### Computed degree of spin polarisation near the Fermi level and maximum atomic spin moment of selected crystals of space group Pm

The table lists the degree of spin polarisation near the Fermi level and maximum atomic spin moment of 14 crystals of space group Pm, calculated with PBEsol in GPAW 26.7.0. Relaxation of the structures had been carried out beforehand with PBE.

| crystal | degree of spin polarisation (%) | max. spin moment of an atom (μB) |
|---|---|---|
| NiPt2RuSi4 | 1 | 0.2 |
| CoNiRu2Si4 | 1 | 0.2 |
| Hf3MoSi4 | 9 | 0.3 |
| CoRuSiGe | 20 | 0.5 |
| TaVSe5 | 38 | 0.9 |
| MnFe4Ni3Pt2 | 39 | 3.2 |
| Mn3FeP4 | 50 | 1.5 |
| NaLiMn2Te4 | 51 | 4.0 |
| MnFe4Pd3Pt2 | 51 | 3.5 |
| Fe4CoNi4Pt | 52 | 2.8 |
| Fe3CoB4 | 73 | 1.2 |
| Fe3Rh3AsP2 | 78 | 2.4 |
| NaLiMn2Se4 | 100 | 3.9 |
| NaLiMn2S4 | 100 | 3.7 |

A steady increase of the maximum atomic spin moment is seen when one element is replaced by the next in its group: NaLiMn2S4 3.7 μB, NaLiMn2Se4 3.9 μB, NaLiMn2Te4 4.0 μB. The degree of spin polarisation near the Fermi level and the maximum atomic spin moment tend to rise together, with a higher degree of spin polarisation near the Fermi level usually accompanied by a larger maximum atomic spin moment. One departure from this is found for Fe3CoB4 compared with MnFe4Ni3Pt2. The degree of spin polarisation near the Fermi level is higher for Fe3CoB4 (73 % against 39 %), but the maximum atomic spin moment is smaller (1.2 μB against 3.2 μB). Another exception is given by Fe3Rh3AsP2 and NaLiMn2Te4. Although Fe3Rh3AsP2 has a higher degree of spin polarisation near the Fermi level than NaLiMn2Te4, 78 % versus 51 %, a maximum atomic spin moment of 2.4 μB is computed for it, which is smaller than the 4.0 μB of NaLiMn2Te4. Among the 4 crystals that contain silicon, the maximum atomic spin moment averages 0.3 μB, against 2.7 μB among the others. Nearly equal values of the degree of spin polarisation near the Fermi level are found for Mn3FeP4 and NaLiMn2Te4 (50 %, 51 %), but the maximum atomic spin moment is clearly different (1.5 μB against 4.0 μB).